Computed values of basal-plane phonon-limited resistivity at 300 K, product of resistivity and mean free path and density of states near the Fermi level for crystals of two elements

Values of basal-plane phonon-limited resistivity at 300 K, product of resistivity and mean free path and density of states near the Fermi level are given for 8 crystals of two elements. All were obtained from PBEsol calculations performed with the unnamed code.

```
crystal  structure  basal-plane phonon-limited resistivity at 300 K (μΩ cm)  resistivity × mean free path (×10⁻¹⁶ Ω m²)  DOS within 0.2 eV of the Fermi level (states/eV per atom)
NbW2     CdI2 type                                                     3.59                                        7.90                                                      0.442
Ta3Pd2      I4/mmm                                                    15.76                                        9.50                                                      0.683
LaTe     NiAs type                                                    54.45                                       22.91                                                      0.747
SrPd5       P6/mmm                                                    20.55                                        9.77                                                      0.896
Ta2Mo3        R-3m                                                     5.22                                        8.89                                                      0.481
Pt4Mo         I4/m                                                    23.35                                       11.90                                                      0.905
Hf2Al       I4/mcm                                                    66.61                                       12.67                                                      1.013
ZnNi        P4/mmm                                                     4.91                                        9.61                                                      0.294
```

- A larger product of resistivity and mean free path tends to accompany a higher basal-plane phonon-limited resistivity at 300 K, though not in every case.
- LaTe departs from this tendency: its product of resistivity and mean free path is larger than that of Hf2Al (22.91 ×10⁻¹⁶ Ω m² against 12.67 ×10⁻¹⁶ Ω m²), yet its basal-plane phonon-limited resistivity at 300 K is lower (54.45 μΩ cm against 66.61 μΩ cm).
- The product of resistivity and mean free path ranges from 7.90 ×10⁻¹⁶ Ω m² for NbW2 to 22.91 ×10⁻¹⁶ Ω m² for LaTe.